Crystals of three elements, formation energy and minimum optical phonon frequency

This entry lists 13 crystals of three elements together with their formation energy and minimum optical phonon frequency, which I obtained from PBEsol calculations in VASP.

| crystal | formation energy (eV/atom) | min. optical phonon at Γ (cm⁻¹) |
|---|---|---|
| TaAlO4 (P2/c) | -3.0276 | 121 |
| ZnMoO3 (R-3) | -1.6681 | -291 |
| RbKO (P4/nmm) | -0.9436 | -47 |
| LiInSe2 (I-42d) | -0.8397 | 58 |
| AlGa5N6 (R3) | -0.7733 | 144 |
| TaRuAs (half-Heusler) | -0.4149 | 181 |
| CaGeN2 (R-3m) | -0.2688 | 126 |
| NbSiC (P4/nmm) | -0.1600 | 128 |
| TaNbW2 (Cmm2) | -0.0444 | 90 |
| MgCu2Ge (Heusler) | -0.0420 | 99 |
| TaRuBi (half-Heusler) | 0.0143 | 138 |
| AlCuAg (Pmmm) | 0.2579 | -69 |
| Cu2AuBi (F-43m) | 0.2930 | 56 |

The highest minimum optical phonon frequency here belongs to TaRuAs, at 181 cm⁻¹. At the other end is ZnMoO3, with -291 cm⁻¹. The formation energy and the minimum optical phonon frequency appear unrelated here.

I list imaginary phonon frequencies as negative numbers in the table. Where one appears, the structure is not stable in the form given here.